We calculated the surface energy and mean nearest-neighbour distance of 8 films with (111) faces with MACE-MPA-0, using MACE. The results are listed below.

| crystal | crystal structure | film | surface energy (J/m²) | mean nearest-neighbour distance (Å) |
|---|---|---|---|---|
| Ni(111) | fcc | 16.3 Å | 2.6 | 2.49 |
| Pd(111) | fcc | 13.4 Å | 1.3 | 2.80 |
| PdTe2(111) | Pa-3 | 11.4 Å | 0.4 | 2.70 |
| TiNi3(111) | Cu3Au type | 4.1 Å | 1.8 | 2.44 |
| Fe(111) | bcc | 9.8 Å | 2.7 | 2.43 |
| Ni3Pt(111) | Cu3Au type | 8.4 Å | 1.9 | 2.54 |
| Mo(111) | bcc | 5.4 Å | 3.2 | 2.55 |
| K(111) | bcc | 21.2 Å | 0.1 | 4.57 |

The surface energy ranges from 0.1 J/m² for K(111) to 3.2 J/m² for Mo(111). There is a tendency for the surface energy to be lower when the mean nearest-neighbour distance is larger. Mo(111) and TiNi3(111) go against this tendency. Mo(111) has the larger mean nearest-neighbour distance (2.55 Å against 2.44 Å), yet its surface energy is higher: 3.2 J/m² against 1.8 J/m².